**Table of mean nearest-neighbour distance and surface energy for films that contain phosphorus**

Here we look at 17 films that contain phosphorus. The table shows their mean nearest-neighbour distance and surface energy. We calculated these values with SevenNet-0, using SevenNet.

```
crystal           crystal structure    film  mean nearest-neighbour distance (Å)  surface energy (J/m²)
Si2P2O(010)                  Cmc2_1  12.7 Å                               1.8956                   0.51
MnP(001)                       Pnma   8.8 Å                               2.2827                   1.57
Ta2BP(11-20)                   R-3m  10.0 Å                               2.3069                   2.38
GaP(110)                zinc blende   5.8 Å                               2.3461                   0.71
AlGa5P6(010)                     Cm   5.8 Å                               2.3466                   0.71
AlGa2AsP2(11-20)               P3m1   5.9 Å                               2.3608                   0.70
MoP(11-20)                  WC type   8.1 Å                               2.4142                   1.50
NbP(110)                     I4_1md   5.9 Å                               2.4418                   1.70
CsMn2P2(101)                 I4/mmm   3.7 Å                               2.4445                   0.78
AlGaIn3P5(010)                 Imm2   6.0 Å                               2.4465                   0.61
GaIn2P3(100)                  I-4m2   8.2 Å                               2.4559                   0.55
GdPd2P2(100)                 I4/mmm   4.1 Å                               2.4590                   0.88
AlIn2P3(100)                  I-4m2   6.1 Å                               2.4596                   0.61
NbVAsP(100)                    Imm2  10.0 Å                               2.4676                   1.62
ScAl2GaP4(110)               P4/mmm   7.7 Å                               2.5022                   0.51
Nb2AsP(100)                    Imm2  10.1 Å                               2.5407                   1.87
CaAgP(10-10)                  P-62m   6.1 Å                               2.6845                   0.85
```

Does the surface energy depend on the mean nearest-neighbour distance here? The table gives no clear sign of it. A similar mean nearest-neighbour distance does not mean a similar surface energy. AlGaIn3P5(010) has 2.4465 Å and NbVAsP(100) has 2.4676 Å. Yet their surface energy values are 0.61 J/m² and 1.62 J/m². Which crystal has the largest mean nearest-neighbour distance? The answer is CaAgP(10-10), with 2.6845 Å. The smallest mean nearest-neighbour distance is found for Si2P2O(010), with 1.8956 Å.